Calculated density of states near the Fermi level and degree of spin polarisation near the Fermi level for crystals that contain oxygen

The following table gives density of states near the Fermi level and degree of spin polarisation near the Fermi level for 17 crystals that contain oxygen, as calculated by CP2K at the PBE level. Crystal structures were relaxed with PBEsol before these calculations. The mean atomic mass listed for each crystal follows directly from its formula.

| crystal | DOS within 0.2 eV of the Fermi level (states/eV per atom) | degree of spin polarisation (%) | mean atomic mass (u) |
|---|---|---|---|
| HfVO4 (Cmmm) | 0.44 | 100.0 | 48.9 |
| VAlO3 (R32) | 0.51 | 100.0 | 25.2 |
| Sr2RuSnO6 (C2/m) | 0.48 | 99.9 | 49.1 |
| TiVO4 (Cmmm) | 0.46 | 99.8 | 27.1 |
| Sc2NiBiO6 (R3) | 0.40 | 99.2 | 45.4 |
| VO2 (I4_1/amd) | 0.60 | 99.0 | 27.6 |
| HfVO4 (I-4m2) | 0.54 | 99.0 | 48.9 |
| NbVO4 (I-4m2) | 0.49 | 88.8 | 34.6 |
| CaHfFe2O6 (R32) | 0.45 | 75.1 | 42.6 |
| Sr2TiVO6 (P4/mmm) | 0.23 | 59.8 | 37.0 |
| La2TiGaO6 (P4/mmm) | 0.28 | 45.8 | 49.1 |
| Sr2VFeO6 (P4/mmm) | 0.25 | 34.1 | 37.8 |
| Mg4MnO5 (I4/mmm) | 0.04 | 26.0 | 23.2 |
| NiO (rock salt) | 0.42 | 17.3 | 37.3 |
| SrMnCO2 (P4/mmm) | 0.31 | 5.0 | 37.3 |
| ScMnO3 (P6_3/mmc) | 0.14 | 3.4 | 29.6 |
| V2InAgO6 (P4/mmm) | 0.36 | 0.3 | 42.1 |

Crystals with a higher degree of spin polarisation near the Fermi level tend to have a higher density of states near the Fermi level. HfVO4 (Cmmm) departs from the tendency relative to VO2: degree of spin polarisation near the Fermi level 100.0 % against 99.0 %, density of states near the Fermi level 0.44 states/eV per atom against 0.60 states/eV per atom. Its density of states near the Fermi level is thus lower although its degree of spin polarisation near the Fermi level is higher. Mean degree of spin polarisation near the Fermi level: 11.5 % for the 3 crystals that contain manganese, 72.7 % for the rest.